**Results of a calculation of density and shortest interatomic distance for crystals of the CsCl type**

In a series of unnamed-code calculations with PBEsol, the density and shortest interatomic distance were determined for 12 crystals of the CsCl type, and the table summarizes the outcome. Unlike the other columns, the mean atomic mass was not calculated but derived from the formula of each crystal.

| crystal | density (g/cm³) | shortest distance (Å) | mean atomic mass (u) |
|---|---|---|---|
| SrHg | 8.0 | 3.39 | 144.11 |
| TlAs | 9.9 | 3.12 | 139.65 |
| AlAu | 11.6 | 2.75 | 111.98 |
| NbRu | 10.4 | 2.72 | 96.99 |
| ZnAg | 9.5 | 2.70 | 86.62 |
| TiOs | 13.8 | 2.65 | 119.05 |
| VAs | 7.5 | 2.62 | 62.93 |
| AlOs | 13.5 | 2.59 | 108.61 |
| FeRh | 10.1 | 2.57 | 79.38 |
| CuPd | 10.9 | 2.56 | 84.98 |
| GaCo | 9.3 | 2.46 | 64.33 |
| GaN | 7.0 | 2.34 | 41.87 |

- Crystals with a larger shortest interatomic distance tend to have a higher mean atomic mass as well, although the trend is not strict.
- An exception to the trend appears when VAs is compared with CuPd. The shortest interatomic distance of VAs, 2.62 Å, is larger than that of CuPd, 2.56 Å, and still its mean atomic mass is lower, 62.93 u against 84.98 u.
- Although the shortest interatomic distance is almost identical for VAs (2.62 Å) and AlOs (2.59 Å), their mean atomic mass differs markedly, at 62.93 u against 108.61 u.